This table holds minimum optical phonon frequency, maximum zone-centre phonon frequency without LO shift and shear modulus of 6 crystals of two elements. Each value is an optB86b-vdW result from VASP.

```
crystal              min. optical phonon at Γ (cm⁻¹)  max. phonon at Γ, no LO shift (cm⁻¹)  shear modulus (GPa)
Co2P (antifluorite)                              304                                   409                114.4
LiAl (Fd-3m)                                     269                                   363                 34.2
LiGa (Fd-3m)                                     167                                   359                 27.7
ThBi (NiAs type)                                  80                                   125                 25.3
ThSn3 (Cu3Au type)                                77                                   137                 32.7
WS2 (P6_3/mmc)                                    26                                   433                 43.0
```

Shear modulus and maximum zone-centre phonon frequency without LO shift tend to rise together. A higher shear modulus usually comes with a higher maximum zone-centre phonon frequency without LO shift. The tendency does not always hold. For Co2P, the shear modulus is higher than for WS2 (114.4 GPa against 43.0 GPa), and still its maximum zone-centre phonon frequency without LO shift is lower (409 cm⁻¹ against 433 cm⁻¹). Co2P has the highest shear modulus in the table, 114.4 GPa. ThBi has the lowest, 25.3 GPa.